## Substitution energy, distance to the site's neighbours and change in volume per atom in a set of lead-doped crystals

This table covers substitution energy, distance to the site's neighbours and change in volume per atom for 16 lead-doped crystals. The numbers come from calculations. They were run in VASP 6.6.1 with PBE.

\begin{tabular}{lrrrrr}
\hline
crystal & crystal structure & defect & substitution energy (eV) & mean distance to neighbours (Å) & change in volume (\%) \\
\hline
ZrHfTi2N4 & P2/m & Pb-doped, cell of 32 atoms & 7.6 & 2.441 & 3.11 \\
AlBO3 & R-3c & Pb-doped, cell of 40 atoms & 7.0 & 2.285 & 7.10 \\
AlCuSi2N4 & I-4 & Pb-doped, cell of 32 atoms & 6.3 & 2.254 & 4.70 \\
TaP & WC type & Pb-doped, cell of 36 atoms & 5.7 & 2.715 & 2.36 \\
Al3GaO6 & R-3 & Pb-doped, cell of 40 atoms & 4.9 & 2.266 & 4.38 \\
Zr3VN4 & Pm-3m & Pb-doped, cell of 32 atoms & 4.5 & 2.495 & 3.47 \\
TiTaSi2C4 & P3m1 & Pb-doped, cell of 32 atoms & 4.4 & 2.238 & 2.20 \\
GaN & zinc blende & Pb-doped, cell of 32 atoms & 4.1 & 2.252 & 3.78 \\
ZrSe & NiAs type & Pb-doped, cell of 36 atoms & 3.2 & 2.962 & 2.51 \\
SiSnC2 & R3m & Pb-doped, cell of 28 atoms & 2.7 & 2.305 & 3.71 \\
HfSnO4 & Pmn2\_1 & Pb-doped, cell of 24 atoms & 2.6 & 2.183 & 1.91 \\
GaInP2 & P-4m2 & Pb-doped, cell of 32 atoms & 1.6 & 2.696 & 1.60 \\
AlFeBi2O6 & R3 & Pb-doped, cell of 30 atoms & 1.0 & 2.568 & -1.37 \\
Nb & bcc & Pb-doped, cell of 32 atoms & 0.5 & 2.956 & 0.88 \\
LiPd3 & Cu3Au type & Pb-doped, cell of 32 atoms & 0.5 & 2.838 & 2.75 \\
CuSbS2 & Pnma & Pb-doped, cell of 32 atoms & -0.2 & 2.782 & 1.34 \\
\hline
\end{tabular}

The substitution energy tends to follow the change in volume per atom. Crystals whose change in volume per atom is larger mostly have a substitution energy that is higher. Not every pair fits. Pb-doped SiSnC2 has the larger change in volume per atom, 3.71 % compared with 2.36 % for Pb-doped TaP. Its substitution energy, 2.7 eV, is lower than the 5.7 eV of Pb-doped TaP.

The defect energies are for neutral defects. The reference for exchanged atoms is the pure elements.